# Change in volume per atom and substitution energy across lutetium-doped crystals

For 10 lutetium-doped crystals we have calculated the change in volume per atom and substitution energy with SevenNet-0, using SevenNet 0.13.0, and the results are collected in the following table.

| crystal | crystal structure | defect | change in volume (%) | substitution energy (eV) |
|---|---|---|---|---|
| TiN | rock salt | Lu-doped, cell of 32 atoms | 2.08 | 0.265 |
| Sc2Si2O7 | C2/m | Lu-doped, cell of 33 atoms | 1.10 | −0.600 |
| ScZrAgSe4 | Imma | Lu-doped, cell of 28 atoms | 0.95 | −0.323 |
| BaTiO3 | R3m | Lu-doped, cell of 45 atoms | 0.91 | −0.821 |
| ScNi2 | cubic Laves | Lu-doped, cell of 24 atoms | 0.88 | 0.064 |
| ZrAl3 | Cu3Au type | Lu-doped, cell of 32 atoms | 0.85 | 0.494 |
| La3Y | P6_3/mmc | Lu-doped, cell of 24 atoms | −0.33 | 0.041 |
| BaZr2PbO6 | Pmm2 | Lu-doped, cell of 40 atoms | −0.81 | −0.110 |
| La2O3 | Ia-3 | Lu-doped, cell of 40 atoms | −1.59 | −0.219 |
| ThTiB4 | Cmmm | Lu-doped, cell of 24 atoms | −2.21 | −0.136 |

- For these crystals, knowing the substitution energy tells us little about the change in volume per atom, since the two are not clearly related here.
- The 4 crystals that contain oxygen have a mean substitution energy of −0.438 eV, while the remaining ones average 0.068 eV.
- In the table, Lu-doped ZrAl3 has the highest substitution energy and Lu-doped BaTiO3 the lowest, with values of 0.494 eV and −0.821 eV respectively.

The defects considered here are neutral, and their energies refer to atoms exchanged with the pure elements.